Outward shift of the neighbours and defect formation energy for point defects in crystals that contain calcium

The table below lists the outward shift of the neighbours and defect formation energy of 12 point defects in crystals that contain calcium. All values were calculated with PET-OMAD-S in UPET.

\begin{tabular}{lrrrr}
\hline
crystal & crystal structure & defect & mean outward shift of neighbours (Å) & defect formation energy (eV) \\
\hline
CaMgSi2Ge2 & R3m & Ge-on-Si antisite (site 1 of 2), cell of 24 atoms & 0.0 & -0.12 \\
CaMg2 & P6\_3/mmc & Ca-on-Mg antisite (12-fold site), cell of 36 atoms & 0.1 & 0.83 \\
CaMgHf2P4 & P4/mmm & Mg-on-Hf antisite, cell of 64 atoms & 0.1 & 2.23 \\
SrCaIr3O8 & R3m & Ir vacancy, cell of 25 atoms & 0.3 & 2.23 \\
CaIr2 & cubic Laves & Ir-on-Ca antisite, cell of 24 atoms & -0.1 & 3.88 \\
CaHfAg2Sn4 & P4/mmm & Ca-on-Sn antisite, cell of 32 atoms & 0.0 & -0.18 \\
CaSi2 & R-3m & Si vacancy (site 1 of 2), cell of 23 atoms & -0.4 & 0.44 \\
CsCaI2Br & Pmmm & Br-on-I antisite, cell of 30 atoms & -0.1 & -0.52 \\
CaZnBiF & P4/nmm & Ca-on-Zn antisite, cell of 32 atoms & 0.1 & -0.96 \\
Ca3Ag3SbAs2 & P-62m & Ag-on-As antisite, cell of 27 atoms & 0.1 & 2.56 \\
CaAl2InAs & P3m1 & As-on-Ca antisite, cell of 30 atoms & -0.2 & 2.41 \\
CaZn2P2 & C2/m & Zn vacancy, +1.5\% biaxial strain in the (10-10) plane, cell of 29 atoms & 0.0 & 2.26 \\
\hline
\end{tabular}

In this table, the outward shift of the neighbours and the defect formation energy are not related in any clear way. The defect formation energy runs from −0.96 eV for the Ca-on-Zn antisite in CaZnBiF up to 3.88 eV for the Ir-on-Ca antisite in CaIr2.

The defect energies are for neutral defects, with atoms exchanged with the pure elements.